Calculated lattice parameter a, maximum zone-centre phonon frequency without LO shift and density of crystals of space group P2_13

Here we compare 10 crystals of space group P2_13 in terms of their lattice parameter a, maximum zone-centre phonon frequency without LO shift and density. The values were computed with PBEsol, using GPAW.

| crystal | a (Å) | max. phonon at Γ, no LO shift (cm⁻¹) | density (g/cm³) |
|---|---|---|---|
| OsPb | 5.298 | 178 | 17.748 |
| OsGe | 4.879 | 312 | 15.036 |
| IrSi | 4.729 | 356 | 13.834 |
| OsSi | 4.743 | 477 | 13.594 |
| CoGe | 4.575 | 300 | 9.123 |
| HfSO | 5.653 | 606 | 8.330 |
| RuSi | 4.696 | 446 | 8.283 |
| CoSi | 4.399 | 441 | 6.791 |
| FeSi | 4.423 | 481 | 6.444 |
| ZrSO | 5.668 | 578 | 5.080 |

There is a general tendency for the density to be lower where the maximum zone-centre phonon frequency without LO shift is higher. Compare IrSi with CoGe. Although IrSi has the higher maximum zone-centre phonon frequency without LO shift (356 cm⁻¹ versus 300 cm⁻¹), its density of 13.834 g/cm³ is higher than that of CoGe, which is 9.123 g/cm³.

For the 3 crystals that contain osmium, the maximum zone-centre phonon frequency without LO shift averages 322 cm⁻¹. The other crystals in the table average 458 cm⁻¹. Although OsSi and FeSi share nearly the same maximum zone-centre phonon frequency without LO shift (477 cm⁻¹ versus 481 cm⁻¹), they differ clearly in density, at 13.594 g/cm³ and 6.444 g/cm³.